Calculations with r2SCAN+SOC in the unnamed plane-wave code give the density of states near the Fermi level, Fermi velocity and lattice parameter a of 15 crystals of the CsCl type, collected in the table. Mean atomic masses follow from the composition and are not outputs of the calculations.

| crystal | DOS within 0.2 eV of the Fermi level (states/eV per atom) | mean atomic mass (u) | mean Fermi velocity (×10⁵ m/s) | a (Å) |
|---|---|---|---|---|
| ZnCu | 0.235 | 64 | 14.007 | 2.9200 |
| TiRu | 0.239 | 74 | 6.662 | 3.0670 |
| AlCu | 0.288 | 45 | 9.118 | 2.9562 |
| LaAl | 0.302 | 83 | 5.315 | 3.8108 |
| AlCo | 0.357 | 43 | 3.207 | 2.8234 |
| AlNi | 0.406 | 43 | 7.436 | 2.8634 |
| LaIn | 0.468 | 127 | 4.123 | 3.9573 |
| NbMo | 0.548 | 94 | 8.727 | 3.2194 |
| GaCo | 0.617 | 64 | 2.647 | 2.8438 |
| BaZn | 0.744 | 101 | 6.273 | 4.0793 |
| AlRu | 0.748 | 64 | 5.724 | 2.9817 |
| LaZn | 0.997 | 102 | 4.094 | 3.7548 |
| LaCd | 1.324 | 126 | 2.943 | 3.9313 |
| NbRu | 1.475 | 97 | 3.234 | 3.1588 |
| VRu | 1.556 | 76 | 3.160 | 2.9862 |

Crystals with a higher density of states near the Fermi level tend to have a lower Fermi velocity. BaZn departs from this trend: its density of states near the Fermi level of 0.744 states/eV per atom exceeds the 0.357 states/eV per atom of AlCo, yet its Fermi velocity of 6.273 ×10⁵ m/s is higher than the 3.207 ×10⁵ m/s of AlCo. With 14.007 ×10⁵ m/s, ZnCu shows the highest Fermi velocity. GaCo shows the lowest, with 2.647 ×10⁵ m/s.